Computed values for crystals with the rock-salt structure: band gap, mean nearest-neighbour distance and density

The following table gives calculated values for 14 crystals with the rock-salt structure: the band gap, mean nearest-neighbour distance and density, obtained with LAK in VASP.

| crystal | band gap (eV) | mean nearest-neighbour distance (Å) | density (g/cm³) |
|---|---|---|---|
| BeO | 9.78 | 1.82 | 3.5 |
| FeO | 0.00 | 2.15 | 6.0 |
| GeC | 0.00 | 2.18 | 6.8 |
| CdO | 0.23 | 2.39 | 7.8 |
| GdN | 0.00 | 2.51 | 9.0 |
| PtSe | 0.00 | 2.67 | 12.0 |
| ScSb | 0.00 | 2.98 | 5.2 |
| CaSe | 2.81 | 2.99 | 3.7 |
| CdTe | 0.00 | 3.11 | 6.6 |
| YTe | 0.00 | 3.12 | 5.9 |
| BiSe | 0.00 | 3.14 | 7.8 |
| RbCl | 5.45 | 3.28 | 2.8 |
| RbBr | 4.81 | 3.44 | 3.4 |
| CsBr | 4.70 | 3.64 | 3.7 |

The band gap mostly runs against the density: crystals with a higher density generally show a smaller band gap. Not every pair follows the tendency. CdO has the higher density (7.8 g/cm³, compared with 5.2 g/cm³ for ScSb), yet its band gap is larger (0.23 eV, compared with 0.00 eV). The highest density belongs to PtSe, at 12.0 g/cm³. The lowest density belongs to RbCl, at 2.8 g/cm³.